The distance to the site's neighbours and substitution energy shown below for 8 phosphorus-doped crystals were calculated with PET-OMat-S, with every run done in UPET 0.3.1.

```
crystal	crystal structure	defect	mean distance to neighbours (Å)	substitution energy (eV)
Al4SbAs3	P-43m	P-doped, cell of 32 atoms	2.401	-1.16
Mg2SeS	P-4m2	P-doped, cell of 32 atoms	2.454	2.54
MnCdSe2	Cm	P-doped, cell of 32 atoms	2.466	1.36
Ge	diamond	P-doped, cell of 54 atoms	2.469	0.16
Cd3Se2S	Cm	P-doped, cell of 36 atoms	2.505	1.65
Hf3As2S3	P-62m	P-doped, cell of 24 atoms	2.832	-0.12
CaS	R-3m	P-doped, +1.2% biaxial strain in the (111) plane, cell of 32 atoms	2.836	2.91
Bi2Te3	–	P-doped, sheet, cell of 35 atoms	3.015	1.19
```

- We see no consistent pattern linking substitution energy to distance to the site's neighbours among these crystals.
- Of all the crystals in the table, P-doped CaS has the highest substitution energy (2.91 eV) and P-doped Al4SbAs3 has the lowest substitution energy (−1.16 eV).
- Mean substitution energy: 1.75 eV for the 4 crystals that contain sulfur, 0.39 eV for all others.

The defects are neutral, and their energies are for atoms exchanged with the pure elements.